Each row of the table is one of 7 point defects in crystals that contain silicon. The columns give the substitution energy, change in volume per atom and distance to the site's neighbours. These are results of rVV10 calculations in the unnamed plane-wave code.

| crystal | crystal structure | defect | substitution energy (eV) | change in volume (%) | mean distance to neighbours (Å) |
|---|---|---|---|---|---|
| CuSiO3 | Pmma | Ag-doped, cell of 40 atoms | 1.6 | 1.8 | 2.098 |
| SiSe2 | Ibam | Cu-doped, cell of 36 atoms | 2.4 | −1.5 | 2.378 |
| SiS2 | CdI2 type | Nb-doped, cell of 27 atoms | −0.5 | 2.6 | 2.481 |
| NiSi2 | fluorite | Mo-doped, cell of 48 atoms | 1.2 | 1.5 | 2.481 |
| MgSiTe3 | R3m | Ge-doped, cell of 35 atoms | −0.3 | 0.5 | 2.954 |
| SiTe2 | CdI2 type | I-doped, cell of 54 atoms | −0.9 | 0.8 | 3.087 |
| SiBi4Te7 | P-3m1 | Sb-doped, cell of 48 atoms | 0.2 | 0.0 | 3.203 |

Sb-doped SiBi4Te7 has the largest distance to the site's neighbours, with 3.203 Å. Ag-doped CuSiO3 has the smallest, with 2.098 Å. Compare the substitution energy with the distance to the site's neighbours. Where the substitution energy is higher, the distance to the site's neighbours tends to be smaller. Compare Sb-doped SiBi4Te7 with Nb-doped SiS2. Sb-doped SiBi4Te7 has a substitution energy of 0.2 eV, Nb-doped SiS2 one of −0.5 eV. Still, Sb-doped SiBi4Te7 has a larger distance to the site's neighbours, with 3.203 Å against 2.481 Å. 3 crystals in the table contain tellurium. Their mean distance to the site's neighbours is 3.081 Å. The mean for the others is 2.359 Å.